The table below lists 7 films that contain silicon with their electron affinity and minimum direct gap. All values were calculated with r2SCAN in VASP.

| crystal | crystal structure | film | electron affinity (eV) | minimum direct gap (eV) |
|---|---|---|---|---|
| SiC(10-10) | P6_3mc | 5.3 Å, H-capped | 1.7 | 3.6 |
| Si3Sn(11-20) | P3m1 | 4.0 Å, H-capped | 2.6 | 3.3 |
| Si2GeSn(11-20) | R3m | 4.1 Å, H-capped | 2.8 | 2.3 |
| ZnSiN2(100) | Pna2_1 | 7.9 Å | 3.2 | 2.4 |
| SiGe(110) | zinc blende | 15.7 Å, H-capped | 3.4 | 1.1 |
| HfSi4C5(100) | I-4 | 7.1 Å | 5.1 | 0.2 |
| MgGa2SiN4(100) | I-42m | 11.4 Å | 5.7 | 0.4 |

SiC(10-10) has the largest minimum direct gap of all entries (3.6 eV), while HfSi4C5(100) has the smallest (0.2 eV). In most cases, the crystal with the larger electron affinity has the smaller minimum direct gap. ZnSiN2(100) and Si2GeSn(11-20) go against this tendency. With an electron affinity of 3.2 eV, ZnSiN2(100) is above Si2GeSn(11-20) (2.8 eV), while the minimum direct gap of ZnSiN2(100), 2.4 eV, is larger than that of Si2GeSn(11-20), 2.3 eV.